In CP2K 2026.2, with LDA, the elastic constant C12, elastic constant C33 and effective hole mass were calculated for 10 crystals of four elements, and the table reports the results. Unlike the other columns, the mean atomic mass comes from the formula rather than from the calculations.

```
crystal     structure  C12 (GPa)  mean atomic mass (u)  C33 (GPa)  hole mass (mₑ)
ZnAl2SiAs4      I-42m      55.67                    56     116.61            0.22
AlInCdO4          R3m     128.22                    45     304.91            2.44
Al4Bi2SbAs      P-42m      40.85                    90      84.51            0.11
AlB3P2N2        P-6m2     211.65                    19      28.96            0.20
GaCd2AgS4       I-42m      63.69                    66      84.78            0.32
Cd2BiSbO6          R3     137.75                    65     131.23            2.09
Al3SbAsP         P3m1      42.71                    51     142.33            0.25
AsPTe2Se          R3m      26.76                    88      46.67            0.18
Zn2GaPN4          I-4     151.65                    36     292.81            0.97
CdPbSeS           R3m      52.25                   108     124.47            0.45
```

Crystals with a higher elastic constant C12 mostly have a lower mean atomic mass. With an elastic constant C12 of 63.69 GPa, GaCd2AgS4 exceeds Al3SbAsP (42.71 GPa) in this respect, yet the mean atomic mass of GaCd2AgS4, 66 u, is higher than that of Al3SbAsP, 51 u. Of the entries, 4 contain arsenic, and their mean elastic constant C12 is 41.50 GPa, compared with 124.20 GPa for the remaining crystals. Among these crystals, AlB3P2N2 has the highest elastic constant C12, at 211.65 GPa, while AsPTe2Se has the lowest, at 26.76 GPa.